**Calculated density of states near the Fermi level and maximum atomic spin moment across point defects in crystals that contain oxygen**

The table below lists density of states near the Fermi level and maximum atomic spin moment for 8 point defects in crystals that contain oxygen, all calculated with r2SCAN in VASP 6.6.1. The structures used here had already been relaxed with PBEsol.

| crystal | crystal structure | defect | DOS within 0.4 eV of the Fermi level (states/eV per atom) | max. spin moment of an atom (μB) |
|---|---|---|---|---|
| NdBi2BrO4 | P4/mmm | Pb-doped, cell of 32 atoms | 0.436 | 2.511 |
| ScMnAsO | P4/nmm | Hf-doped, cell of 32 atoms | 0.410 | 2.212 |
| Nd2NiO4 | I4/mmm | 12.5% N | 0.515 | 2.520 |
| V2CO2 | – | Fe-doped, sheet, cell of 20 atoms | 0.480 | 3.179 |
| Al2CuO4 | spinel | F-doped, cell of 28 atoms | 0.303 | 0.622 |
| SrNi4O8 | R-3m | F-doped, cell of 26 atoms | 0.381 | 1.490 |
| CaNi4O8 | R-3m | Cu-doped, cell of 26 atoms | 0.410 | 1.625 |
| Mg2VO4 | spinel | Cu-doped, cell of 28 atoms | 0.289 | 0.925 |

There is a clear tendency in the table for a higher density of states near the Fermi level to come with a larger maximum atomic spin moment. The tendency does not hold for Nd2NiO4 with 12.5% N and Fe-doped V2CO2. The density of states near the Fermi level is 0.515 states/eV per atom for Nd2NiO4 with 12.5% N and 0.480 states/eV per atom for Fe-doped V2CO2, while the maximum atomic spin moment is 2.520 μB and 3.179 μB respectively, so the maximum atomic spin moment of Nd2NiO4 with 12.5% N is smaller.